This table collects calculated formation energy and mean nearest-neighbour distance for 12 crystals that contain silicon, obtained with MACE-MPA-0+D3(BJ) in MACE. Values of mean atomic mass follow from each formula and are not outputs of the calculations.

```
crystal	formation energy (eV/atom)	mean atomic mass (u)	mean nearest-neighbour distance (Å)
Mg3ZnSi4P8 (P1)	-0.39	31.15	2.296
SiO2 (Imma)	-2.96	20.03	1.614
SiGeO4 (Pmmm)	-2.36	27.45	1.822
SnSiO4 (P-42_1m)	-2.31	35.13	1.834
SnSiO4 (P321)	-2.20	35.13	1.741
SiCO4 (P-3m1)	-1.52	17.35	1.454
SiGeP2 (Cm)	-0.08	40.67	2.298
ZnCdSi2O6 (R3)	-2.27	33.00	1.846
ZrSi2GeSn2N8 (Pm)	-0.56	40.68	1.839
Si3GeO8 (Cmmm)	-2.64	23.74	1.786
Si2GePb3Cl18 (R32)	-1.20	57.85	2.348
HfSi2N4 (Imma)	-1.11	41.53	1.866
```

Most crystals with a larger mean nearest-neighbour distance also show a higher formation energy, although the pattern is not strict. SiGeO4 has a larger mean nearest-neighbour distance than SiCO4 (1.822 Å against 1.454 Å), yet its formation energy is lower: -2.36 eV/atom against -1.52 eV/atom. Likewise, SnSiO4 (P-42_1m) has a larger mean nearest-neighbour distance than SnSiO4 (P321), with 1.834 Å against 1.741 Å, and yet the formation energy of SnSiO4 (P-42_1m), at -2.31 eV/atom, is lower than the value of -2.20 eV/atom for SnSiO4 (P321). Almost the same mean nearest-neighbour distance (1.834 Å for SnSiO4 (P-42_1m), 1.866 Å for HfSi2N4) goes with a clearly different formation energy (-2.31 eV/atom against -1.11 eV/atom). The highest formation energy in the table belongs to SiGeP2 (-0.08 eV/atom), the lowest to SiO2 (-2.96 eV/atom). Averaged over the 7 crystals that contain oxygen, the formation energy is -2.32 eV/atom, compared with -0.67 eV/atom for the rest. The results say nothing about whether all of these crystals can be made, and some of them exist only on paper.